The table lists band gap and electron affinity for 9 films with (0001) faces that contain nitrogen. All values were calculated with HSE06 in VASP 6.6.1. Relaxation of the structures was done earlier, with PBEsol.

```
crystal,crystal structure,film,band gap (eV),electron affinity (eV)
Ba9Sc2GaN9(0001),–,"8 Å, Sc at the surface",1.1,1.7
Ba9Al2GaN9(0001),–,"8 Å, Al at the surface",1.4,1.9
Ba3GaN3(0001),–,"8 Å, Ga at the surface",1.4,2.0
Ba9GaIn2N9(0001),–,"8 Å, In at the surface",1.4,2.1
Ge15As2N18(0001),–,"8 Å, As at the surface",2.0,4.3
Ge15Sb2N18(0001),–,"8 Å, Sb at the surface",1.3,4.3
Ge15P2N18(0001),–,"8 Å, P at the surface",2.1,4.4
Sn3N4(0001),P6_3/m,3.4 Å,2.3,4.6
Ge3N4(0001),P6_3/m,7.7 Å,2.0,4.8
```

A larger band gap mostly goes with a larger electron affinity in this table. An example that breaks the trend is Ba9Al2GaN9(0001), whose band gap of 1.4 eV is larger than the 1.3 eV of Ge15Sb2N18(0001), but whose electron affinity of 1.9 eV is smaller than the 4.3 eV of Ge15Sb2N18(0001). Mean band gap: 1.3 eV for the 4 crystals that contain gallium, 1.9 eV for the rest. For band gap, the top value is 2.3 eV, for Sn3N4(0001). The bottom value is 1.1 eV, for Ba9Sc2GaN9(0001).